Calculated band gaps of crystals of four elements

Using FLEUR, the band gaps of 7 crystals of four elements were calculated with LDA. The results are set out in the table below. Before these calculations, the structures were relaxed with r2SCAN+rVV10. The column for mean atomic mass is included for comparison. It is fixed by the formula rather than obtained from the calculations.

```json
[
  {"crystal": "GeBi2Sb2Te7", "structure": "P3m1", "mean atomic mass (u)": 135.6, "band gap (eV)": 0.357},
  {"crystal": "Pb4Sb2Te2S5", "structure": "R-3m", "mean atomic mass (u)": 114.4, "band gap (eV)": 0.154},
  {"crystal": "GeSb4Te6S", "structure": "P-3m1", "mean atomic mass (u)": 113.1, "band gap (eV)": 0.233},
  {"crystal": "GeBi2Sb2Se7", "structure": "P3m1", "mean atomic mass (u)": 107.2, "band gap (eV)": 0.155},
  {"crystal": "ScGe2SbTe5", "structure": "P3m1", "mean atomic mass (u)": 105.6, "band gap (eV)": 0.439},
  {"crystal": "ScPbPBr2", "structure": "P-6m2", "mean atomic mass (u)": 88.6, "band gap (eV)": 1.009},
  {"crystal": "GeBi2Sb2S7", "structure": "P3m1", "mean atomic mass (u)": 79.9, "band gap (eV)": 0.486}
]
```

There is a tendency for band gap and mean atomic mass to run in opposite directions: a larger band gap generally comes with a lower mean atomic mass. The tendency has exceptions. One is GeBi2Sb2Te7, which has a larger band gap than GeBi2Sb2Se7 (0.357 eV against 0.155 eV) but a mean atomic mass of 135.6 u, higher than the 107.2 u of GeBi2Sb2Se7.